## Table of formation energy and Grüneisen parameter for crystals of two elements

This exercise uses 13 crystals of two elements. Their formation energy and Grüneisen parameter come from calculations with r2SCAN in VASP.

| crystal | structure | formation energy (eV/atom) | Grüneisen parameter at 300 K |
|---|---|---|---|
| Au3Rh | Cu3Au type | 0.16 | 2.977 |
| HfO2 | P4_2/nmc | −3.88 | 2.090 |
| AlNi | CsCl type | −0.70 | 1.853 |
| CoSi | P2_13 | −0.51 | 1.848 |
| CoSi | C2/m | −0.41 | 1.804 |
| NbMo | Cmmm | −0.09 | 1.653 |
| ZrO2 | P2_1/c | −3.80 | 1.147 |
| CaCl2 | Pnnm | −2.72 | 0.999 |
| CaCl2 | Pbcn | −2.72 | 0.889 |
| BN | zinc blende | −1.36 | 0.866 |
| Sc7Ti | P-6m2 | 0.05 | 0.822 |
| GaSb | wurtzite | −0.22 | 0.771 |
| SiC | wurtzite | −0.36 | 0.729 |

Sort the crystals by Grüneisen parameter. The formation energy then rises and falls without a clear trend. The Grüneisen parameter ranges from 0.729 for SiC to 2.977 for Au3Rh.